For each of 9 crystals that contain tungsten, the table gives elastic constant C13, maximum zone-centre phonon frequency without LO shift and formation energy. The values come from calculations with PET-OMat-S, carried out in UPET.

```
crystal      structure  C13 (GPa)  max. phonon at Γ, no LO shift (cm⁻¹)  formation energy (eV/atom)
CrW3N4            P3m1     232.79                                   708                       −0.25
Nb3W5              R32     200.74                                   270                        0.10
TaW2Mo          P4/mmm     175.57                                   226                       −0.07
WC             WC type     174.77                                   613                       −0.18
Ta2Nb2CrWN6        P-6     171.02                                   667                       −0.77
TiWSiC             R3m     159.27                                   673                       −0.36
VCr2WN2           P4mm     145.81                                   621                       −0.47
TiWCN               P3     124.85                                   751                       −0.56
TiAlW            P-6m2      81.55                                   281                       −0.04
```

- TaW2Mo has the lowest maximum zone-centre phonon frequency without LO shift in the table, at 226 cm⁻¹. The highest maximum zone-centre phonon frequency without LO shift, 751 cm⁻¹, is found for TiWCN.
- Crystals with a higher maximum zone-centre phonon frequency without LO shift tend to have a lower formation energy.
- The tendency does not hold in every case. Compare CrW3N4 and Ta2Nb2CrWN6: the former has the higher maximum zone-centre phonon frequency without LO shift (708 cm⁻¹ against 667 cm⁻¹), but its formation energy is higher (−0.25 eV/atom against −0.77 eV/atom).
- The 4 crystals that contain nitrogen have a mean maximum zone-centre phonon frequency without LO shift of 687 cm⁻¹, the remaining ones a mean of 413 cm⁻¹.
- For Ta2Nb2CrWN6 and TiWSiC, the maximum zone-centre phonon frequency without LO shift is 667 cm⁻¹ and 673 cm⁻¹ respectively, nearly the same, whereas the formation energy is −0.77 eV/atom and −0.36 eV/atom.

Some of these crystals exist only on paper, and calculations of this kind do not show which of them can be made.